## Change in volume per atom and distance to the site's neighbours in a set of point defects in crystals that contain indium

Below are 7 point defects in crystals that contain indium. Their change in volume per atom and distance to the site's neighbours come from SCAN calculations carried out in GPAW.

```json
[
  {"crystal": "GaInN2", "crystal structure": "Pmn2_1", "defect": "25% S", "change in volume (%)": 18.84, "mean distance to neighbours (Å)": 2.4373},
  {"crystal": "GaInAs2", "crystal structure": "P-4m2", "defect": "25% Ge", "change in volume (%)": 0.09, "mean distance to neighbours (Å)": 2.5399},
  {"crystal": "GaIn3P4", "crystal structure": "Amm2", "defect": "25% Se", "change in volume (%)": 6.81, "mean distance to neighbours (Å)": 2.6533},
  {"crystal": "Ga2In5P7", "crystal structure": "Imm2", "defect": "Pb-doped, cell of 28 atoms", "change in volume (%)": 1.70, "mean distance to neighbours (Å)": 2.6955},
  {"crystal": "GaInSb2", "crystal structure": "P3m1", "defect": "25% Sn", "change in volume (%)": -0.43, "mean distance to neighbours (Å)": 2.7726},
  {"crystal": "AlInPt", "crystal structure": "I-4m2", "defect": "25% Ag, +3.6% biaxial strain in the (001) plane", "change in volume (%)": 1.19, "mean distance to neighbours (Å)": 2.7812},
  {"crystal": "LuInAu2", "crystal structure": "Heusler", "defect": "25% Sc", "change in volume (%)": -1.17, "mean distance to neighbours (Å)": 2.8944}
]
```

Comparing any two crystals, the one with the larger distance to the site's neighbours usually has the smaller change in volume per atom. The tendency does not hold for Pb-doped Ga2In5P7 and GaInAs2 with 25% Ge. Although Pb-doped Ga2In5P7 has the larger distance to the site's neighbours, 2.6955 Å compared with 2.5399 Å, its change in volume per atom of 1.70 % is larger than the 0.09 % of GaInAs2 with 25% Ge. Among these crystals, GaInN2 with 25% S has the smallest distance to the site's neighbours, 2.4373 Å, while that of LuInAu2 with 25% Sc is largest, 2.8944 Å.